The table below gives the defect formation energy and gap between filled and empty levels of 12 point defects in crystals that contain silicon, as calculated with r2SCAN in GPAW.

<table>
<tr><th>crystal</th><th>crystal structure</th><th>defect</th><th>defect formation energy (eV)</th><th>gap between filled and empty levels (eV)</th></tr>
<tr><td>SiO2</td><td>P4_12_12</td><td>He interstitial, cell of 25 atoms</td><td>0.3</td><td>6.600</td></tr>
<tr><td>Ge2SiN4</td><td>I-42d</td><td>Si-on-Ge antisite, cell of 28 atoms</td><td>−2.4</td><td>3.204</td></tr>
<tr><td>WMo2Si6</td><td>C222</td><td>W-on-Mo antisite, cell of 36 atoms</td><td>0.6</td><td>0.030</td></tr>
<tr><td>Si10GeSn</td><td>Cm</td><td>Si vacancy (site 2 of 10), cell of 35 atoms</td><td>1.9</td><td>0.000</td></tr>
<tr><td>SiSn</td><td>Imm2</td><td>Sn vacancy (site 1 of 3), cell of 29 atoms</td><td>1.5</td><td>0.000</td></tr>
<tr><td>Si3Ge</td><td>Pmma</td><td>Ge vacancy, cell of 31 atoms</td><td>3.8</td><td>0.000</td></tr>
<tr><td>Si2PbC3</td><td>P3m1</td><td>Si vacancy (site 1 of 4), cell of 35 atoms</td><td>2.9</td><td>0.000</td></tr>
<tr><td>Si</td><td>diamond</td><td>Li interstitial, cell of 55 atoms</td><td>0.4</td><td>0.000</td></tr>
<tr><td>Si3Ge3N8</td><td>P-6</td><td>Si vacancy, cell of 27 atoms</td><td>12.0</td><td>0.000</td></tr>
<tr><td>Si2Sn3</td><td>Cm</td><td>Sn vacancy (site 1 of 6), cell of 29 atoms</td><td>3.1</td><td>0.000</td></tr>
<tr><td>SiGe3</td><td>P2_1/m</td><td>Ge vacancy (site 3 of 3), cell of 31 atoms</td><td>2.7</td><td>0.000</td></tr>
<tr><td>Co4Si3Ge</td><td>R3</td><td>Ge-on-Si antisite, cell of 32 atoms</td><td>1.0</td><td>0.000</td></tr>
</table>

A tendency is apparent: the gap between filled and empty levels is mostly smaller in those crystals where the defect formation energy is higher. Compare the He interstitial in SiO2 and the Si-on-Ge antisite in Ge2SiN4: the defect formation energy is higher for the He interstitial in SiO2 (0.3 eV against −2.4 eV), whereas the gap between filled and empty levels of the He interstitial in SiO2 is larger (6.600 eV against 3.204 eV). This does not follow the tendency.

All defects considered are neutral. Their energies are given for atoms exchanged with the pure elements.